# Table of mean nearest-neighbour distance, density of states near the Fermi level, formation energy and Fermi velocity for crystals that contain hafnium

Below are the mean nearest-neighbour distance, density of states near the Fermi level, formation energy and Fermi velocity for 6 crystals that contain hafnium. I obtained every value from PBEsol calculations run in VASP.

\begin{tabular}{lrrrr}
\hline
crystal & mean nearest-neighbour distance (Å) & DOS within 0.2 eV of the Fermi level (states/eV per atom) & formation energy (eV/atom) & mean Fermi velocity (×10⁵ m/s) \\
\hline
Hf2BO (R-3m) & 2.3143 & 0.30 & -1.677 & 6.557 \\
YHfN2 (P4/mmm) & 2.3233 & 0.21 & -1.896 & 9.375 \\
HfFe2W (P4/mmm) & 2.5952 & 0.80 & -0.080 & 3.148 \\
HfSiCN (R3m) & 2.0746 & 0.25 & -0.576 & 6.599 \\
HfCu (CsCl type) & 2.7639 & 1.43 & -0.096 & 2.641 \\
Hf2Pd (I4/mmm) & 2.8459 & 0.59 & -0.530 & 4.842 \\
\hline
\end{tabular}

The mean nearest-neighbour distance ranges from 2.0746 Å for HfSiCN to 2.8459 Å for Hf2Pd. On the whole, a lower Fermi velocity is mostly found in the crystals whose mean nearest-neighbour distance is larger. I note an exception in YHfN2 compared with Hf2BO: its mean nearest-neighbour distance is larger (2.3233 Å versus 2.3143 Å), while its Fermi velocity is higher (9.375 ×10⁵ m/s versus 6.557 ×10⁵ m/s). Hf2BO and YHfN2 have nearly the same mean nearest-neighbour distance (2.3143 Å and 2.3233 Å), yet their Fermi velocity differs clearly, at 6.557 ×10⁵ m/s against 9.375 ×10⁵ m/s.